Results for crystals of space group P2_1/m: band gap on the k-point mesh and maximum atomic spin moment

Calculations with r2SCAN, run in VASP, provide the band gap on the k-point mesh and maximum atomic spin moment of the 8 crystals of space group P2_1/m below. A separate method, PBE+U, supplies the relaxed crystal structures used here. Zero stands for any gap under 0.1 eV. The formula of each crystal fixes its mean atomic mass, so this column is not a calculated result.

| crystal | gap on the k-point mesh (eV) | max. spin moment of an atom (μB) | mean atomic mass (u) |
|---|---|---|---|
| Li3CoP2O8 | 1.1 | 3.06 | 19.26 |
| SrV2MnO8 | 0.6 | 2.77 | 31.04 |
| Cr3Cu2O7 | 0.0 | 2.76 | 32.92 |
| CdCo2O3 | 0.0 | 2.55 | 46.38 |
| KCrO2F | 1.2 | 2.07 | 28.42 |
| V3InO7 | 0.0 | 1.77 | 34.51 |
| V3AuO8 | 0.3 | 0.00 | 39.82 |
| LiVSiO5 | 2.0 | 0.00 | 20.75 |

The band gap on the k-point mesh and the mean atomic mass mostly run in opposite directions: a larger band gap on the k-point mesh usually comes with a lower mean atomic mass. Compared with Cr3Cu2O7, V3AuO8 has a larger band gap on the k-point mesh (0.3 eV against 0.0 eV) and still a mean atomic mass that is higher (39.82 u against 32.92 u).